### Crystals of space group P4/mmm: density, mean nearest-neighbour distance and formation energy

Here we have 14 crystals of space group P4/mmm, and the table gives their density, mean nearest-neighbour distance and formation energy as we calculate them with PBEsol in VASP. We don't compute the mean atomic mass. It follows directly from the chemical formula.

```
crystal	density (g/cm³)	mean atomic mass (u)	mean nearest-neighbour distance (Å)	formation energy (eV/atom)
Ba3Ti2TaO9	7.1	55.5	2.145	-3.216
SrHfAl2O6	7.0	41.6	1.972	-3.055
Sr2VInO6	5.7	43.7	2.095	-2.440
Ti2SiPb3O9	8.6	59.3	2.047	-2.261
ReWO6	7.1	58.3	1.884	-1.924
GaPb2SbO6	9.3	70.2	2.109	-1.457
Ca2CdNiO6	4.7	34.7	2.033	-1.332
LiInS	4.0	51.3	2.513	-0.578
MnAl4Ni3	5.9	42.4	2.484	-0.574
MnSi2	4.7	37.0	2.330	-0.208
Zn2AgAu	11.9	108.9	2.712	-0.152
TiCuRu2	9.8	78.4	2.576	-0.122
ZrZn4Bi2As2	7.6	102.3	2.672	-0.034
LaMnZn2	7.3	81.2	2.765	-0.002
```

The mean nearest-neighbour distance runs from 1.884 Å for ReWO6 up to 2.765 Å for LaMnZn2. When the mean nearest-neighbour distance goes up, the formation energy mostly goes up with it. Not every pair follows it. Ba3Ti2TaO9 has a mean nearest-neighbour distance of 2.145 Å and ReWO6 one of 1.884 Å, but the formation energy of Ba3Ti2TaO9 is −3.216 eV/atom, which is lower than the −1.924 eV/atom of ReWO6.